### Formation energy, band gap, volume per atom and bulk modulus of crystals that contain calcium: calculated values

The table below gives the formation energy, band gap, volume per atom and bulk modulus of 6 crystals that contain calcium, calculated with PBE+D4 in CP2K 2026.2.

| crystal | structure | formation energy (eV/atom) | band gap (eV) | volume per atom (Å³) | bulk modulus (GPa) |
|---|---|---|---|---|---|
| CaCdI4 | P2/m | -1.459 | 2.29 | 37.5 | 16 |
| Ba2CaBiN | P4/mmm | -0.823 | 0.00 | 31.4 | 41 |
| CaCdBr4 | P2/m | -1.701 | 2.98 | 30.5 | 17 |
| BaCa2BiN | P4/mmm | -0.868 | 0.00 | 27.7 | 47 |
| NaCaIn3P4 | P-43m | -0.317 | 0.59 | 26.4 | 51 |
| CaCdCl4 | P2/m | -1.874 | 3.72 | 26.1 | 20 |

At 51 GPa, the bulk modulus of NaCaIn3P4 is the highest in the table. That of CaCdI4, at 16 GPa, is the lowest. Crystals with a higher bulk modulus tend, on the whole, to have a higher formation energy as well. This does not hold for CaCdCl4 and CaCdI4. The bulk modulus of CaCdCl4 is higher, at 20 GPa against 16 GPa, but its formation energy is lower, at -1.874 eV/atom against -1.459 eV/atom. Down the group, the bulk modulus becomes smaller at each step, as the series CaCdCl4 20 GPa, CaCdBr4 17 GPa, CaCdI4 16 GPa shows. Of the crystals in the table, 3 contain cadmium. Their mean bulk modulus is 18 GPa, while that of the others is 46 GPa.